Calculations with rSCAN in GPAW supply the band gap, density and density of states near the Fermi level of the 10 crystals of space group P-3m1 shown below.

| crystal | band gap (eV) | density (g/cm³) | DOS within 0.2 eV of the Fermi level (states/eV per atom) |
|---|---|---|---|
| RuMoN2 | 0.0 | 9.5 | 0.79 |
| AlGa2Co2 | 0.0 | 7.1 | 0.77 |
| CrMoN2 | 0.0 | 8.1 | 0.64 |
| VMoN2 | 0.0 | 7.8 | 0.47 |
| Al2Ni | 0.0 | 4.6 | 0.39 |
| AlCo2Ge2 | 0.0 | 7.3 | 0.37 |
| TiMoN2 | 0.0 | 7.3 | 0.30 |
| AlCo2Si2 | 0.0 | 5.5 | 0.29 |
| SiSn | 0.0 | 4.5 | 0.22 |
| Al2Cu | 0.0 | 4.5 | 0.21 |

Taking separately the 4 crystals that contain molybdenum, one obtains a mean density of 8.2 g/cm³. The remaining crystals give 5.6 g/cm³. Taken as a whole, the table shows a higher density of states near the Fermi level for crystals whose density is higher. Compare VMoN2 and AlGa2Co2: the density is higher for VMoN2 (7.8 g/cm³ against 7.1 g/cm³), whereas the density of states near the Fermi level of VMoN2 is lower (0.47 states/eV per atom against 0.77 states/eV per atom). This does not follow the tendency. A further exception is found in TiMoN2 and Al2Ni: TiMoN2 has the higher density (7.3 g/cm³ against 4.6 g/cm³), yet its density of states near the Fermi level (0.30 states/eV per atom) is lower than that of Al2Ni (0.39 states/eV per atom).